For this exercise, the net spin moment per atom and formation energy of 21 crystals that contain iron were calculated with PBE, using VASP, and collected in the table below. Only the mean atomic mass was independent of the calculations, being fixed by the formula of each crystal.

| crystal | net moment per atom (μB) | formation energy (eV/atom) | mean atomic mass (u) |
|---|---|---|---|
| Fe6Si3Ge2Sn (P3m1) | 0.56 | -0.20 | 56.94 |
| AlFe3Co4 (Im-3m) | 1.76 | -0.19 | 53.78 |
| Cr9FeSi6 (I4/m) | 0.65 | -0.17 | 43.27 |
| Fe4Si4Ge (P2_1/m) | 0.30 | -0.25 | 45.37 |
| V2MnFeO7 (C2) | 0.82 | -1.99 | 29.51 |
| LaFe4C4 (P4_2/nmc) | 0.17 | 0.22 | 45.59 |
| Li6Zn5Fe2 (I-43m) | 0.32 | -0.08 | 36.94 |
| Sc2Nb2Fe4Si7 (I4/mmm) | 0.10 | -0.67 | 46.38 |
| Lu2YFe (Pnma) | 0.00 | -0.04 | 123.67 |
| Zr4Fe4Si5P2 (I4/mmm) | 0.00 | -0.78 | 52.71 |
| NaSr4Fe10P10 (I4/m) | 0.00 | -0.78 | 49.67 |
| MnFePt (I4mm) | 0.00 | -0.09 | 101.95 |
| HfAl6Fe6 (Immm) | 0.75 | -0.39 | 51.96 |
| Zr6Be15Fe8 (Fm-3m) | 0.47 | -0.20 | 38.94 |
| SrCaFe2O4 (I4/mmm) | 0.78 | -1.96 | 37.92 |
| Mn4Fe2B (Fd-3m) | 0.75 | 0.07 | 48.89 |
| Sr2InFeSi2 (Pnma) | 0.13 | -0.24 | 67.01 |
| YFe2B (P6_222) | 0.82 | -0.16 | 52.85 |
| Zr2Fe4Ge5 (Ibam) | 0.74 | -0.32 | 69.91 |
| Fe2CuSn2 (Pmma) | 0.78 | 0.05 | 82.53 |
| InFeO3 (R-3) | 0.00 | -1.33 | 43.73 |

The mean atomic mass did not follow the net spin moment per atom in any clear way here.